This entry collects formation energy, mean nearest-neighbour distance and density of 8 crystals that contain titanium. We calculated everything with r2SCAN, using the unnamed code. The column for mean atomic mass is just taken from the formula, no calculation involved.

| crystal | mean atomic mass (u) | formation energy (eV/atom) | mean nearest-neighbour distance (Å) | density (g/cm³) |
|---|---|---|---|---|
| TiSi2GeSn2C2 (P3m1) | 54.8 | 0.53 | 2.1991 | 4.873 |
| TiIn2 (I4/mmm) | 92.5 | -0.06 | 2.9531 | 7.281 |
| HfTiMo2Si8 (Pm) | 53.6 | -0.32 | 2.4902 | 6.040 |
| TiTe (NiAs type) | 87.7 | -0.69 | 2.7924 | 6.826 |
| TiNb2N3 (C2/c) | 45.9 | -1.41 | 2.1279 | 7.370 |
| HfTi2Ta3N6 (Pmm2) | 75.1 | -1.47 | 2.1622 | 11.933 |
| BaCaTiRuO6 (Pmmm) | 42.2 | -2.68 | 2.1042 | 5.803 |
| HfTiNb2O8 (Cm) | 45.0 | -3.12 | 1.9776 | 5.961 |

On the whole, crystals with a larger mean nearest-neighbour distance also have a higher formation energy, though not every pair follows this. TiTe and TiSi2GeSn2C2 don't fit this. The mean nearest-neighbour distance of TiTe is larger (2.7924 Å vs. 2.1991 Å), but its formation energy of -0.69 eV/atom is lower than the 0.53 eV/atom of TiSi2GeSn2C2. With mean nearest-neighbour distance values of 2.1991 Å and 2.1622 Å, TiSi2GeSn2C2 and HfTi2Ta3N6 are almost level, yet their formation energies differ clearly (0.53 eV/atom against -1.47 eV/atom).